## Comparison of sheets that contain manganese by maximum atomic spin moment, band gap and electron affinity

Below are 11 sheets that contain manganese with their maximum atomic spin moment, band gap and electron affinity, each calculated in Quantum ESPRESSO using PBE.

| crystal | max. spin moment of an atom (μB) | band gap (eV) | electron affinity (eV) |
|---|---|---|---|
| MgMnCl4 | 4.379 | 2.0 | 4.4 |
| MnCl2 | 4.392 | 1.8 | 4.5 |
| MnI2 | 4.471 | 1.2 | 4.3 |
| La2MnTe2Se2 | 4.449 | 0.9 | 5.0 |
| MnFeP2S6 | 4.058 | 0.8 | 4.4 |
| MnPtS4 | 2.876 | 0.7 | 5.5 |
| MnBi2Te2Se2 | 4.306 | 0.6 | 4.6 |
| MnBiSbTe4 | 4.297 | 0.6 | 4.0 |
| MnSb2Te2Se2 | 4.247 | 0.5 | 4.5 |
| MnPtSe2S2 | 2.934 | 0.4 | 5.2 |
| MnPtSe4 | 3.034 | 0.3 | 5.1 |

A larger maximum atomic spin moment mostly goes with a larger band gap. Exceptions exist, among them MnSb2Te2Se2 and MnPtS4. The maximum atomic spin moment of MnSb2Te2Se2 is larger (4.247 μB versus 2.876 μB), while its band gap is smaller (0.5 eV versus 0.7 eV). The maximum atomic spin moment hardly separates MnCl2 (4.392 μB) from La2MnTe2Se2 (4.449 μB), yet the band gap does: 1.8 eV for the first, 0.9 eV for the second.